Crystals of the WC type: Fermi velocity, lattice parameter c, formation energy and mean nearest-neighbour distance

Using VASP at the LAK level, we have calculated the Fermi velocity, lattice parameter c, formation energy and mean nearest-neighbour distance of 11 crystals of the WC type, and the table below sets them side by side.

```
crystal  mean Fermi velocity (×10⁵ m/s)  c (Å)  formation energy (eV/atom)  mean nearest-neighbour distance (Å)
AlP                               13.24  2.999                       -0.02                               2.5495
TaAl                               6.51  4.645                       -0.26                               2.8793
MoP                                6.34  3.206                       -0.64                               2.4726
MoN                                6.14  2.875                       -0.33                               2.2021
NbAl                               5.58  4.673                       -0.26                               2.8946
MoC                                5.52  2.841                       -0.13                               2.2107
IrRu                               5.46  4.364                       -0.05                               2.6998
VAl                                3.87  4.424                       -0.25                               2.7253
PtRu                               3.52  4.441                        0.12                               2.7460
TiAl                               3.25  4.630                       -0.28                               2.8593
ZrN                                3.04  2.933                       -1.44                               2.3422
```

- The Fermi velocity is highest for AlP, where it reaches 13.24 ×10⁵ m/s, and lowest for ZrN, where it comes to 3.04 ×10⁵ m/s.
- The formation energy does not appear to follow the Fermi velocity in any clear way across this table.
- Along VAl 3.87 ×10⁵ m/s, NbAl 5.58 ×10⁵ m/s, TaAl 6.51 ×10⁵ m/s, where only one element changes and it descends its group, the Fermi velocity increases at every step.